The mean nearest-neighbour distance and ionisation energy shown for these 10 films with (11-20) faces come from PBEsol calculations run in VASP.

```
crystal            crystal structure    film  mean nearest-neighbour distance (Å)  ionisation energy (eV)
KMgAs(11-20)                  P6_3mc   6.7 Å                               2.7427                    3.79
Al2GaInSb4(11-20)                R3m   8.8 Å                               2.6756                    4.74
SrAl2Si2(11-20)                P-3m1   8.4 Å                               2.5982                    3.67
Ga2InSb2As(11-20)               P3m1   6.5 Å                               2.5959                    4.74
Al2InAs3(11-20)                 P3m1   4.1 Å                               2.4391                    5.49
AlGaSbP(11-20)                  P3m1  12.3 Å                               2.4257                    4.74
Al2AsP(11-20)                    R3m  15.8 Å                               2.3772                    5.48
Zn3CdHgS5(11-20)                 R3m   3.9 Å                               2.3004                    5.99
LiNbO3(11-20)                    R3c   7.7 Å                               1.8835                    7.21
AlGaO3(11-20)                    R-3   4.9 Å                               1.8346                    6.82
```

In most cases, a crystal with a higher ionisation energy has a smaller mean nearest-neighbour distance. KMgAs(11-20) has a higher ionisation energy than SrAl2Si2(11-20) (3.79 eV against 3.67 eV). Its mean nearest-neighbour distance, at 2.7427 Å, is nevertheless larger than the 2.5982 Å of SrAl2Si2(11-20). The largest mean nearest-neighbour distance is found for KMgAs(11-20) and the smallest for AlGaO3(11-20), with 2.7427 Å and 1.8346 Å.